## Computed work function and density of states near the Fermi level of films with (010) faces

We report the work function and density of states near the Fermi level of 12 films with (010) faces. Each value was calculated with PW91, as implemented in SIESTA. Structural relaxation had been carried out with PBE before the present calculations.

| crystal | crystal structure | film | work function (eV) | DOS within 0.2 eV of the Fermi level (states/eV per atom) |
|---|---|---|---|---|
| Hf5NbC6(010) | C2/m | 14.7 Å | 3.0 | 0.29 |
| TiVO4(010) | Cmmm | 13.2 Å | 5.5 | 0.36 |
| Zr2SiGe(010) | P2_1/m | 7.7 Å | 3.3 | 0.50 |
| WSiGe(010) | Cmcm | 8.1 Å | 4.3 | 0.59 |
| TiSi(010) | Pnma | 9.1 Å | 3.7 | 0.60 |
| CuAuSn2(010) | Imm2 | 5.3 Å | 4.2 | 0.62 |
| TiNb3O8(010) | Cmmm | 3.5 Å | 5.1 | 0.63 |
| Ni2SiGe(010) | P2_1/m | 3.4 Å | 4.5 | 0.64 |
| W3Si4Ge2(010) | C2/m | 6.9 Å | 4.3 | 0.65 |
| TaMo4(010) | Fmmm | 4.5 Å | 4.3 | 1.06 |
| VNiPt(010) | Imm2 | 11.0 Å | 4.3 | 1.25 |
| Al3Co2Ag2(010) | Cm | 4.3 Å | 3.9 | 1.55 |

In this table, the density of states near the Fermi level and the work function vary largely independently of each other. The work function is largest for TiVO4(010) (5.5 eV) and smallest for Hf5NbC6(010) (3.0 eV). Separating the 3 crystals that contain titanium from the rest gives a mean work function of 4.8 eV for this group and 4.0 eV for the remainder.